The table covers 16 crystals of four elements. Each row gives the maximum atomic spin moment and formation energy as calculated with PBE+U in VASP.

```
crystal	structure	max. spin moment of an atom (μB)	formation energy (eV/atom)
Na2InNiF7	Imma	1.83	-2.796
Sr3ScCrO6	R-3c	2.88	-3.193
NaMnCuF6	P4_2nm	3.89	-2.520
MnCu3RhO5	P2/m	4.20	-1.105
RbVCdF6	Imma	1.89	-2.975
NaFeHgF6	P321	4.42	-2.452
La3EuPt5As8	Amm2	6.71	-0.841
Sr2NiSi2O7	P-42_1m	1.71	-2.955
Mn3Tl2BiO8	R-3m	4.42	-1.575
Na3LiFeO3	Cc	3.67	-1.654
MnAg2GeO4	Pc	4.58	-1.412
MnAg2I6O18	P3	3.17	-0.860
Mn5Cr2SbO12	C2/m	4.00	-1.982
Li2V3HgO8	P-1	1.93	-2.025
Rb2Na4Fe2O5	P4_2/mnm	3.63	-1.522
Li2VCoF7	Imma	2.79	-2.905
```

Of all entries, La3EuPt5As8 has the highest formation energy (-0.841 eV/atom), while the formation energy of Sr3ScCrO6 is lowest (-3.193 eV/atom). There is a tendency for the maximum atomic spin moment to be larger where the formation energy is higher. MnAg2I6O18 and NaFeHgF6 go against this: the formation energy of MnAg2I6O18 is higher (-0.860 eV/atom against -2.452 eV/atom), yet its maximum atomic spin moment is smaller (3.17 μB against 4.42 μB). A further exception is Na2InNiF7 compared with Sr3ScCrO6. Its formation energy is higher (-2.796 eV/atom vs. -3.193 eV/atom), while its maximum atomic spin moment is smaller (1.83 μB vs. 2.88 μB). The 5 crystals that contain fluorine have a mean formation energy of -2.730 eV/atom, against -1.739 eV/atom for the rest.